Crystals that contain gold: formation energy and volume per atom

For 7 crystals that contain gold, I ran PET-MAD-S 1.6 calculations in UPET 0.3.1 and collected the formation energy and volume per atom in the table below. The calculations do not produce the mean atomic mass. It is taken from the formula.

```
crystal            formation energy (eV/atom)  volume per atom (Å³)  mean atomic mass (u)
Cs2YAuCl6 (Fm-3m)                      -2.026                 30.89                    76
Zr4AgAu (P4/mmm)                       -0.278                 21.32                   112
Nb6AuIr (P-4m2)                        -0.289                 17.45                   118
Nb3Au2 (I4/mmm)                        -0.178                 17.79                   135
Sr2AuN (Cmcm)                          -0.766                 23.52                    97
ZnAu2Sb2 (I4/mmm)                       0.242                 22.84                   141
CuAu3Bi4 (P2/m)                         0.031                 24.68                   186
```

Cs2YAuCl6 sits at the low end with a formation energy of -2.026 eV/atom, and ZnAu2Sb2 at the high end with 0.242 eV/atom. There is a tendency for the formation energy to be higher where the mean atomic mass is higher. Compare Nb6AuIr with Zr4AgAu: at 118 u against 112 u, the mean atomic mass of Nb6AuIr is higher, while its formation energy of -0.289 eV/atom is lower than the -0.278 eV/atom of Zr4AgAu.